For 10 crystals with the wurtzite structure, the bulk modulus, lattice parameter c and Young's modulus were calculated with PET-OMAD-S+D3(BJ) using UPET, and the results are collected in the table below.

| crystal | bulk modulus (GPa) | c (Å) | Young's modulus (GPa) |
|---|---|---|---|
| LiBr | 23.25 | 6.49 | 13.6 |
| CdTe | 44.65 | 7.45 | 34.1 |
| AlSb | 54.57 | 7.07 | 70.7 |
| CdSe | 55.95 | 6.96 | 36.0 |
| InAs | 58.51 | 6.99 | 62.9 |
| CdS | 64.69 | 6.66 | 41.8 |
| InP | 69.68 | 6.75 | 79.2 |
| AlAs | 70.27 | 6.53 | 87.1 |
| ZnO | 148.60 | 5.19 | 100.5 |
| AlN | 202.30 | 4.95 | 298.1 |

- In most cases, a higher bulk modulus is accompanied by a higher Young's modulus.
- The tendency does not hold for CdS and AlSb. The bulk modulus is 64.69 GPa for CdS and 54.57 GPa for AlSb, but the Young's modulus of CdS, 41.8 GPa, is lower than the 70.7 GPa of AlSb.
- Among these crystals, the bulk modulus is highest for AlN (202.30 GPa) and lowest for LiBr (23.25 GPa).